### Mean nearest-neighbour distance and effective hole mass for a set of crystals that contain selenium

This table contains mean nearest-neighbour distance and effective hole mass of 7 crystals that contain selenium. The values come from PBEsol calculations run in GPAW.

| crystal | structure | mean nearest-neighbour distance (Å) | hole mass (mₑ) |
|---|---|---|---|
| Zn8SeS7 | P3m1 | 2.33 | 0.42 |
| CsKSe3 | Cm | 2.81 | 1.38 |
| Na2AlBSe4 | I-4 | 2.32 | 0.47 |
| GaInSeS | P2_1 | 2.48 | 0.42 |
| In2HgSe4 | I-4 | 2.61 | 0.16 |
| MgCd3Se2S2 | Amm2 | 2.52 | 0.28 |
| BaSe | rock salt | 3.28 | 0.44 |

CsKSe3 has the largest effective hole mass, at 1.38 mₑ. In2HgSe4 has the smallest, at 0.16 mₑ. In this table, mean nearest-neighbour distance and effective hole mass appear unrelated.

Some of these crystals exist only on paper, and calculations of this kind cannot show whether all of them can be made.